Longitudinal speed of sound, elastic constant C44 and minimum optical phonon frequency of crystals of space group R-3m from calculation

This table gives the longitudinal speed of sound, elastic constant C44 and minimum optical phonon frequency of 8 crystals of space group R-3m. Every value was computed with MACE-MPA-0 using MACE.

```
crystal      longitudinal speed of sound (km/s)  C44 (GPa)  min. optical phonon at Γ (cm⁻¹)
Sn5Te2Se3                                 3.388         34                            24.05
GeSb2Te2Se2                               3.083         10                            18.35
Mg4CdTe4Se                                3.792         20                            30.11
HfTaSi2                                   4.680        116                            98.40
Li4AlAgAu2                                3.117         16                            52.84
CoNiCu2                                   5.436         60                            87.04
HfNb4C5                                   8.025        209                            93.90
Ta2Al3Pt                                  5.477         96                            58.82
```

Among all entries, HfTaSi2 shows the highest minimum optical phonon frequency (98.40 cm⁻¹) and GeSb2Te2Se2 the lowest (18.35 cm⁻¹). Across the table, elastic constant C44 mostly increases along with minimum optical phonon frequency, so a higher minimum optical phonon frequency tends to mean a higher elastic constant C44.

For Li4AlAgAu2 (minimum optical phonon frequency 52.84 cm⁻¹, elastic constant C44 16 GPa) and Sn5Te2Se3 (minimum optical phonon frequency 24.05 cm⁻¹, elastic constant C44 34 GPa), the tendency fails: the higher minimum optical phonon frequency belongs to Li4AlAgAu2, yet its elastic constant C44 is lower. Mean minimum optical phonon frequency: 24.17 cm⁻¹ for the 3 crystals that contain selenium, 78.20 cm⁻¹ for the others.